Results for surface energy, work function and mean nearest-neighbour distance of films that contain silicon

The surface energy, work function and mean nearest-neighbour distance of 11 films that contain silicon have been calculated with PBEsol, using Quantum ESPRESSO. The results are collected in the following table.

| crystal | crystal structure | film | surface energy (J/m²) | work function (eV) | mean nearest-neighbour distance (Å) |
|---|---|---|---|---|---|
| ZrSiC2(11-20) | P6_3mc | 4.9 Å | 1.622 | 3.56 | 1.91 |
| SiC(10-10) | NiAs type | 7.4 Å | 3.270 | 6.08 | 1.98 |
| Mo2SiC(100) | Pmn2_1 | 7.5 Å | 2.912 | 4.47 | 2.12 |
| CoNiSi(010) | Pnma | 5.5 Å | 2.640 | 5.01 | 2.27 |
| Al2Fe3Si3(010) | P-1 | 11.8 Å | 2.061 | 4.80 | 2.28 |
| NiSi(010) | Pmmn | 11.4 Å | 1.902 | 4.96 | 2.31 |
| TiIrSi2(010) | Pmc2_1 | 9.3 Å | 1.849 | 4.81 | 2.38 |
| TiSi2(001) | Fddd | 4.3 Å | 2.075 | 4.07 | 2.47 |
| W2MoSi6(001) | Fmmm | 13.6 Å | 2.567 | 4.40 | 2.54 |
| SrSi2(001) | P4_132 | 4.9 Å | 0.923 | 3.40 | 2.60 |
| CaSi(001) | Cmcm | 3.9 Å | 0.966 | 2.84 | 2.65 |

The lowest surface energy was calculated for SrSi2(001) and the highest for SiC(10-10), with values of 0.923 J/m² and 3.270 J/m² respectively. Where the work function is larger, the surface energy is mostly higher too. An exception is found in NiSi(010) and Mo2SiC(100): the work function of NiSi(010) is larger (4.96 eV against 4.47 eV), yet its surface energy is lower (1.902 J/m² against 2.912 J/m²). For the 3 entries that contain carbon, the mean surface energy comes to 2.601 J/m². The other entries give a mean of 1.873 J/m².